Calculated mean nearest-neighbour distance and density for crystals of space group I-4m2

We run GFN1-xTB calculations in tblite 0.8.0 on 11 crystals of space group I-4m2 and collect their mean nearest-neighbour distance and density in the table below. The formula alone fixes the mean atomic mass, so that column needs no calculation.

```
crystal     mean nearest-neighbour distance (Å)  mean atomic mass (u)  density (g/cm³)
CdPb4Se5                                   2.83                133.61            6.246
In3AsP2                                    2.59                 80.22            4.926
ZrTiSe4                                    2.56                 75.83            5.406
Ga4InAs5                                   2.49                 76.83            5.263
Ga3AsP2                                    2.45                 57.67            4.171
Al3AsP2                                    2.39                 36.30            2.808
Si12Sn3C                                   2.31                 44.07            3.391
Ge4C                                       2.30                 60.51            5.225
Si4Ge2PbC3                                 2.10                 50.08            5.108
B3AsP2                                     1.99                 28.22            3.799
B7SbN6                                     1.65                 20.11            4.493
```

When the mean atomic mass goes up, the mean nearest-neighbour distance mostly goes up with it. Ge4C breaks this: its mean atomic mass is 60.51 u against 36.30 u for Al3AsP2, so it has the higher mean atomic mass, yet its mean nearest-neighbour distance of 2.30 Å is smaller than the 2.39 Å of Al3AsP2. In the series B3AsP2 1.99 Å, Al3AsP2 2.39 Å, Ga3AsP2 2.45 Å, In3AsP2 2.59 Å, one element moves down its group, and the mean nearest-neighbour distance climbs at every step.